Here are 11 crystals that contain tin together with their volume per atom and maximum zone-centre phonon frequency without LO shift. These values are calculated, not measured: the method is PET-OMAD-S, and the program is UPET 0.3.1. Note the difference in kind here: the mean atomic mass comes from the formula alone, not from the calculations. Keep in mind that some of these crystals exist only on paper, and calculations of this kind cannot tell us whether all of them can be made.

```
crystal         structure  volume per atom (Å³)  max. phonon at Γ, no LO shift (cm⁻¹)  mean atomic mass (u)
Li2Sn        antifluorite                22.573                                271.77                 44.20
Sr2SnO4            I4/mmm                14.725                                697.61                 51.14
Si3Ge2Sn3C4            Cm                16.049                                757.60                 52.81
Si4Ge4SnC             R3m                20.092                                728.01                 53.36
WSnO5                I4mm                18.581                               1009.14                 54.65
GeSn2C3              C2/m                15.327                               1321.88                 57.68
ZnSnPbS3             I4mm                22.403                                321.98                 81.24
YAg2Sn            Heusler                20.600                                154.97                105.84
ZnSn4Te5           I4/mmm                29.331                                133.98                117.82
Si3Sn2Pb3            P3m1                28.648                                474.20                117.91
CuAgAuSn             P3m1                19.062                                218.11                121.77
```

Here the two properties run against each other: where the volume per atom is larger, the maximum zone-centre phonon frequency without LO shift is usually lower. A departure from this is found for WSnO5 and Sr2SnO4. Although the volume per atom of WSnO5 is larger (18.581 Å³ versus 14.725 Å³), its maximum zone-centre phonon frequency without LO shift is higher (1009.14 cm⁻¹ versus 697.61 cm⁻¹).